**Results for oxygen interstitials in crystals that contain germanium: defect formation energy and density of states near the Fermi level**

Below are defect formation energy and density of states near the Fermi level of 12 oxygen interstitials in crystals that contain germanium. All values come from r2SCAN calculations run in VASP.

| crystal | crystal structure | defect | defect formation energy (eV) | DOS within 0.4 eV of the Fermi level (states/eV per atom) |
|---|---|---|---|---|
| W3Si5Ge | Fmm2 | O interstitial, cell of 28 atoms | 1.736 | 0.17 |
| Co9Ge4B2 | I-42m | O interstitial, cell of 31 atoms | 0.559 | 0.50 |
| TiNbGe4 | F222 | O interstitial, cell of 37 atoms | -0.324 | 0.35 |
| Si4GeC | P3m1 | O interstitial, cell of 25 atoms | -3.089 | 0.07 |
| Ge2PbC3 | P3m1 | O interstitial, cell of 25 atoms | -1.409 | 0.09 |
| Ti4Si7Ge | C2 | O interstitial, cell of 25 atoms | -1.022 | 0.34 |
| Si2Ge3C | P3m1 | O interstitial, cell of 25 atoms | -3.512 | 0.08 |
| SiGeSn2 | P3m1 | O interstitial, cell of 33 atoms | -2.349 | 0.10 |
| TiGe2 | Fddd | O interstitial, cell of 37 atoms | -0.831 | 0.36 |
| Si3Ge6Sn | R3m | O interstitial, cell of 31 atoms | -2.366 | 0.04 |
| LaPd2Ge2 | I4/mmm | O interstitial, cell of 26 atoms | -2.129 | 0.48 |
| Si2Ge3Sn | P3m1 | O interstitial, cell of 25 atoms | -2.400 | 0.05 |

The defect formation energy ranges from -3.512 eV for the O interstitial in Si2Ge3C to 1.736 eV for the O interstitial in W3Si5Ge. As a rule, though not without exceptions, a crystal with a higher density of states near the Fermi level also has a higher defect formation energy. The comparison between the O interstitial in LaPd2Ge2 and the O interstitial in W3Si5Ge breaks the pattern. The density of states near the Fermi level is 0.48 states/eV per atom for the O interstitial in LaPd2Ge2 and 0.17 states/eV per atom for the O interstitial in W3Si5Ge, but the defect formation energy of the O interstitial in LaPd2Ge2, -2.129 eV, is lower than the 1.736 eV found for the O interstitial in W3Si5Ge. The mean defect formation energy is -2.670 eV among the 3 crystals that contain carbon and -1.014 eV among the rest.